# Calculated elastic constant C12, shear modulus and mean nearest-neighbour distance of crystals that contain niobium

I ran PBEsol calculations in CP2K for 12 crystals that contain niobium, and the table below gives the elastic constant C12, shear modulus and mean nearest-neighbour distance that came out of them.

```
crystal                    C12 (GPa)  shear modulus (GPa)  mean nearest-neighbour distance (Å)
TiNbAl2 (P4/mmm)                  55                63.58                                 2.82
NbMo2 (CdI2 type)                172               103.94                                 2.75
TaNbRu2 (P4/mmm)                 150                91.91                                 2.70
NbFeBi (half-Heusler)             88                58.01                                 2.63
NbSiAs (P4/nmm)                  101               101.21                                 2.61
NbCo2Ru (P4/mmm)                 244               139.74                                 2.60
TaNbSe8 (P422)                    28                34.76                                 2.60
NbCoSi (half-Heusler)            131               113.22                                 2.42
TaNbS8 (P422)                     35                54.05                                 2.27
BaNbO3 (cubic perovskite)        101                98.35                                 2.22
Na2TaNbO6 (Fm-3m)                 74               116.80                                 2.13
KNbO3 (R3m)                       95                37.10                                 2.08
```

- The elastic constant C12 and the shear modulus broadly go together here, so that a higher elastic constant C12 usually comes with a higher shear modulus.
- An example that does not follow the pattern is TaNbRu2, whose elastic constant C12 of 150 GPa exceeds the 74 GPa of Na2TaNbO6, while the shear modulus of TaNbRu2 (91.91 GPa) is lower than that of Na2TaNbO6 (116.80 GPa).
- No crystal in the table has a shear modulus above that of NbCo2Ru, which is 139.74 GPa, or below that of TaNbSe8, which is 34.76 GPa.